Fermi velocity and density of states near the Fermi level of crystals that contain titanium

For 11 crystals that contain titanium, the Fermi velocity and density of states near the Fermi level given below were calculated with v2-sregTM, using VASP 6.6.1. The crystal structures were relaxed beforehand with r2SCAN, a different method from the one used for these values. The column of mean atomic mass depends only on the formula of each crystal, not on the calculations.

\begin{tabular}{lrrr}
\hline
crystal & mean Fermi velocity (×10⁵ m/s) & mean atomic mass (u) & DOS within 0.2 eV of the Fermi level (states/eV per atom) \\
\hline
Ti2AlMo (Heusler) & 3.182 & 55 & 0.69 \\
Ti2NiMo (Heusler) & 3.422 & 63 & 0.52 \\
Ti2CuMo (Heusler) & 3.615 & 64 & 0.79 \\
TiAl (P4/mmm) & 3.779 & 37 & 0.87 \\
TiAlAg2 (P4/mmm) & 5.542 & 73 & 0.55 \\
TiAlCu2 (P4/mmm) & 5.358 & 50 & 0.53 \\
ZrTiCN (R3m) & 6.539 & 41 & 0.30 \\
TiSe (NiAs type) & 2.449 & 63 & 0.64 \\
TiAlCo2 (P4/mmm) & 2.685 & 48 & 0.74 \\
TiAlPt2 (P4/mmm) & 3.540 & 116 & 0.74 \\
Ti2RuMo (Heusler) & 4.652 & 73 & 0.98 \\
\hline
\end{tabular}

Of the crystals listed, ZrTiCN has the highest Fermi velocity (6.539 ×10⁵ m/s) and TiSe the lowest (2.449 ×10⁵ m/s). The density of states near the Fermi level does not vary in any consistent way with the Fermi velocity among these crystals.